**Electron affinity, ionisation energy and band gap of selected films with (001) faces**

The following table summarizes calculated electron affinity, ionisation energy and band gap for 9 films with (001) faces. The calculations employed r2SCAN as implemented in VASP. The crystal structures were relaxed beforehand with PBE.

\begin{tabular}{lrrrrr}
\hline
crystal & crystal structure & film & electron affinity (eV) & ionisation energy (eV) & band gap (eV) \\
\hline
GeSnO4(001) & P2/c & 10.1 Å & 6.58 & 7.74 & 1.16 \\
SnSe2(001) & Fd-3m & 11.1 Å & 5.46 & 5.92 & 0.45 \\
Al4GeO8(001) & C2/m & 15.2 Å & 4.45 & 6.92 & 2.47 \\
SiO2(001) & P4\_12\_12 & 7.1 Å & 4.35 & 8.44 & 4.09 \\
Ge(001) & P4\_32\_12 & 7.2 Å, H-capped & 3.65 & 5.37 & 1.72 \\
PbSe(001) & rock salt & 9.3 Å & 3.60 & 4.67 & 1.07 \\
MgS(001) & rock salt & 13.1 Å & 2.42 & 5.78 & 3.37 \\
HfO2(001) & I4\_1/amd & 7.9 Å & 1.99 & 6.16 & 4.17 \\
KF(001) & – & 14 Å, K at the surface & 0.33 & 6.34 & 6.00 \\
\hline
\end{tabular}

In general, the band gap is smaller where the electron affinity is larger, although the relation is not strict. A counterexample is given by Al4GeO8(001) and PbSe(001). With an electron affinity of 4.45 eV, Al4GeO8(001) exceeds PbSe(001) (3.60 eV) in this respect, but its band gap, 2.47 eV, is larger than the 1.07 eV found for PbSe(001). Crystals that contain germanium, 3 in number, show a mean electron affinity of 4.89 eV, whereas the others show a mean of 3.02 eV. Of all entries, GeSnO4(001) shows the largest electron affinity, 6.58 eV, whereas the electron affinity of KF(001), 0.33 eV, is the smallest.